Calculated maximum gap near the Fermi level and defect formation energy for point defects in crystals that contain tellurium

Calculations with PBE+D3(BJ) in VASP provide the maximum gap near the Fermi level and defect formation energy of 16 point defects in crystals that contain tellurium, which are given in the table below.

```
crystal      crystal structure                                                       defect  max. gap near the Fermi level (eV)  defect formation energy (eV)
Ga4Te3S                   P3m1             S-on-Te antisite (site 2 of 3), cell of 32 atoms                               0.318                         -0.72
Bi4Te3S3                  P2/m             S-on-Te antisite (3-fold site), cell of 30 atoms                               0.291                         -0.28
BiSb3Te3Se3                 Pm  Se-on-Te antisite (next to 2 Bi and 1 Sb), cell of 40 atoms                               0.261                         -0.23
In4TeSe2S                 P3m1             Se-on-S antisite (site 1 of 2), cell of 48 atoms                               0.201                          0.13
Sb2TeSeS                   R3m                           Se-on-S antisite, cell of 35 atoms                               0.362                          0.20
Ga5InTe6                    Cm            In-on-Ga antisite (site 2 of 5), cell of 36 atoms                               0.678                          0.23
Ga4TeSe3                  P3m1            Te-on-Se antisite (site 3 of 3), cell of 32 atoms                               0.511                          0.54
Sb2Te2Se                    P1                   Te vacancy (site 1 of 4), cell of 29 atoms                               0.235                          1.39
In2TeSe                     Cm                   Te vacancy (site 2 of 4), cell of 31 atoms                               0.502                          1.41
BiSbTeSe2                  R3m                          Te-on-Bi antisite, cell of 35 atoms                               0.296                          1.46
Mo2TeSe3                  P3m1                            Cu interstitial, cell of 25 atoms                               0.258                          1.53
BiSb3Te4Se2                R3m                   Te vacancy (site 4 of 4), cell of 29 atoms                               0.266                          1.70
Sb4Te5Se                  R-3m         Sb vacancy (next to 3 Se and 3 Te), cell of 29 atoms                               0.285                          1.91
Bi3SbTe6                   R3m                   Te vacancy (site 5 of 6), cell of 29 atoms                               0.251                          1.94
Ga3InTe2Se2               P3m1                   Te vacancy (site 1 of 2), cell of 31 atoms                               0.251                          2.47
W4TeSe7                   P3m1                   Se vacancy (site 5 of 7), cell of 35 atoms                               0.549                          3.11
```

The Se vacancy in W4TeSe7 shows the highest defect formation energy in the table (3.11 eV), while the lowest belongs to the S-on-Te antisite in Ga4Te3S (-0.72 eV). No clear connection between the defect formation energy and the maximum gap near the Fermi level can be seen among these crystals. The defect formation energy of the Te vacancy in Sb2Te2Se, 1.39 eV, lies close to that of the Te vacancy in In2TeSe, 1.41 eV. The maximum gap near the Fermi level, however, is 0.235 eV for the Te vacancy in Sb2Te2Se and 0.502 eV for the Te vacancy in In2TeSe. Averaged over the 4 crystals that contain sulfur, the defect formation energy is -0.17 eV. For the remaining crystals the mean is 1.46 eV. The energies listed are for neutral defects, where atoms are exchanged with the pure elements.